Each row of the table is one of 16 crystals that contain magnesium. The columns give Young's modulus, Poisson's ratio and longitudinal speed of sound, calculated with PET-OMat-S and the program UPET 0.3.1.

| crystal | Young's modulus (GPa) | Poisson's ratio | longitudinal speed of sound (km/s) |
|---|---|---|---|
| Mg2Hg2TeSe3 (R3m) | 36 | 0.3480 | 3.22 |
| MgAg2 (cubic Laves) | 48 | 0.3770 | 3.64 |
| MgZnCd2Se4 (Pm) | 46 | 0.3343 | 3.82 |
| MgZnTeSe (R3m) | 48 | 0.3115 | 3.94 |
| GdMgIr4 (F-43m) | 126 | 0.3918 | 4.12 |
| MgCd4SeS4 (R3m) | 46 | 0.3499 | 4.15 |
| Mg6Sb3As (R-3m) | 54 | 0.2696 | 4.44 |
| MgCdC2S6 (R-3) | 47 | 0.3288 | 4.85 |
| MgZn2CdS4 (P3m1) | 61 | 0.3304 | 4.95 |
| MgAlMo4 (C2/m) | 161 | 0.3130 | 5.52 |
| BaSrMgReO6 (F-43m) | 174 | 0.2728 | 5.72 |
| Mg3CdO4 (Cm) | 101 | 0.3408 | 6.34 |
| MgSnN2 (P-4m2) | 163 | 0.2763 | 6.45 |
| MgMnO2 (Cm) | 99 | 0.3468 | 6.70 |
| CaMg2P2 (P-3m1) | 98 | 0.2112 | 6.93 |
| Mg2SiGeO6 (R3) | 259 | 0.2528 | 8.58 |

The longitudinal speed of sound and the Young's modulus go roughly hand in hand here. A higher longitudinal speed of sound generally comes with a higher Young's modulus. An exception to the trend: MgZn2CdS4 has a higher longitudinal speed of sound than GdMgIr4 (4.95 km/s against 4.12 km/s), but a lower Young's modulus (61 GPa against 126 GPa).